On the defect formation energy, outward shift of the neighbours and maximum shift of a host atom of point defects in crystals that contain aluminium

This table collects calculated values of defect formation energy, outward shift of the neighbours and maximum shift of a host atom for 12 point defects in crystals that contain aluminium. The calculations used SevenNet-0 as implemented in SevenNet 0.13.0.

```
crystal,crystal structure,defect,defect formation energy (eV),mean outward shift of neighbours (Å),max. shift of a host atom (Å)
AlIn5Sb2P4,P3m1,"Al-on-Sb antisite (site 2 of 2), cell of 36 atoms",0.914,-0.15,0.17
Al3CuAg,P3m1,"Al vacancy (12-fold site), cell of 29 atoms",0.061,-0.10,0.61
Zr2Al3In3,P-4m2,"Al-on-In antisite (next to 4 Al, 4 In and 4 Zr), cell of 32 atoms",-0.577,-0.07,0.13
AlInAsP,P3m1,"P-on-Al antisite, cell of 36 atoms",1.671,-0.05,0.05
Al3Pt2,P-3m1,"Al vacancy (11-fold site), −0.8% biaxial strain in the (0001) plane, cell of 29 atoms",1.653,-0.02,0.13
Al5Cu,Cmmm,"Cu vacancy, cell of 35 atoms",0.484,0.00,0.03
TiTa3Al2C2,P3m1,"Ta vacancy (site 2 of 3), cell of 31 atoms",3.537,0.02,0.08
YAl2GaN4,P-42m,"Ga-on-Al antisite, cell of 32 atoms",1.700,0.07,0.07
LaAlO3,Imma,"O vacancy (site 2 of 2), cell of 39 atoms",7.144,0.07,0.12
Al3GaO6,R3,"Al vacancy (site 1 of 3), cell of 39 atoms",11.364,0.16,0.19
TaNbAl2O8,Cm,"O vacancy (site 8 of 8), cell of 35 atoms",5.996,0.19,0.27
Al4GeO8,C2/m,"Al vacancy (4-fold site), cell of 25 atoms",11.610,0.21,0.30
```

- The defect formation energy is highest for the Al vacancy in Al4GeO8 (11.610 eV). It is lowest for the Al-on-In antisite in Zr2Al3In3 (-0.577 eV).
- As a rule, a larger outward shift of the neighbours goes with a higher defect formation energy, though the rule need not hold for every pair.
- The tendency does not hold for the Al-on-In antisite in Zr2Al3In3 and the Al-on-Sb antisite in AlIn5Sb2P4. Although the outward shift of the neighbours is larger for the Al-on-In antisite in Zr2Al3In3, at -0.07 Å compared with -0.15 Å, its defect formation energy of -0.577 eV is lower than the 0.914 eV of the Al-on-Sb antisite in AlIn5Sb2P4.
- For the 4 crystals that contain oxygen, the mean defect formation energy is 9.029 eV. It is 1.180 eV for all other crystals.

All defects considered here carry no charge. Their energies are given for exchange of atoms with the pure elements.